Calculations with PBE+D3 in SIESTA supply the band gap and lattice parameter b of 6 crystals of space group Cm that contain nitrogen, and the table collects the results.

| crystal | band gap (eV) | b (Å) |
|---|---|---|
| GaInN2 | 0.4 | 3.391 |
| AlGa5N6 | 2.1 | 3.195 |
| AlGaInN3 | 1.3 | 3.280 |
| InAlN2 | 1.2 | 3.331 |
| AlGaIn2N4 | 0.8 | 3.358 |
| B2PN | 0.0 | 2.767 |

For this set of crystals, the band gap and the lattice parameter b vary largely independently of one another. The two ends of the table in lattice parameter b are GaInN2, with 3.391 Å, and B2PN, with 2.767 Å, the former having the largest lattice parameter b and the latter the smallest lattice parameter b.